**Effective hole mass, band gap and effective electron mass of crystals that contain tin**

This table holds calculated effective hole mass, band gap and effective electron mass for 9 crystals that contain tin. The calculations used LDA and were run in SIESTA 5.4.2. The crystal structures were relaxed beforehand with r2SCAN. The mean atomic mass needs no calculation. It is fixed by the formula.

```
crystal      structure  mean atomic mass (u)  hole mass (mₑ)  band gap (eV)  electron mass (mₑ)
BaSrHfSnO6        R-3m                 61.81           1.110            2.8                0.36
Zn5SnTe6          P3m1                100.93           0.315            0.4                0.69
SnC             P6_3mc                 65.36           0.249            1.1                0.10
Ba3HfSn2O9       P-3m1                 64.79           1.082            2.3                0.28
Ge4SnTe2Se3       I4mm                 90.13           0.153            0.3                0.17
ZnAg2SnS4       Pmn2_1                 66.01           0.236            0.4                0.10
LiSn2BiO6           R3                 54.93           1.686            1.9                0.95
Ba3Hf2SnO9       P-3m1                 68.78           1.139            4.2                0.68
ZnSn2Pb3S6        P4mm                 93.06           0.149            0.3                0.31
```

Where the effective electron mass is larger, the effective hole mass is mostly larger too. Compare ZnSn2Pb3S6 with SnC. The effective electron mass is 0.31 mₑ for ZnSn2Pb3S6 and 0.10 mₑ for SnC. The effective hole mass is 0.149 mₑ for ZnSn2Pb3S6 and 0.249 mₑ for SnC, so ZnSn2Pb3S6 has the smaller effective hole mass despite its larger effective electron mass. The effective electron mass is 0.69 mₑ for Zn5SnTe6 and 0.68 mₑ for Ba3Hf2SnO9, almost equal. The effective hole mass, however, is 0.315 mₑ and 1.139 mₑ.